### Computed values of density and band gap for crystals that contain sulfur

The density and band gap of 11 crystals that contain sulfur were calculated with r2SCAN+D3(BJ) by means of GPAW. The values are reported in the table below.

| crystal | density (g/cm³) | band gap (eV) |
|---|---|---|
| Pt5Te3Se6S (P3m1) | 9.6 | 0.000 |
| W2Se3S (Pm) | 8.9 | 1.095 |
| W4TeSe3S4 (Pm) | 8.6 | 0.829 |
| PdPtTe2S2 (Pm) | 8.2 | 0.000 |
| HfWSeS3 (P3m1) | 7.2 | 0.000 |
| TiS2 (R-3m) | 3.0 | 0.155 |
| HfS2 (P6_3mc) | 5.9 | 1.442 |
| WMo2S6 (P-6m2) | 5.7 | 1.009 |
| Ta2WMoS8 (Pmm2) | 6.7 | 0.000 |
| Ti2CS2 (I4/mmm) | 3.3 | 0.000 |
| MoSnS4 (P-6m2) | 4.7 | 0.216 |

No clear relation between the density and the band gap can be discerned in this table.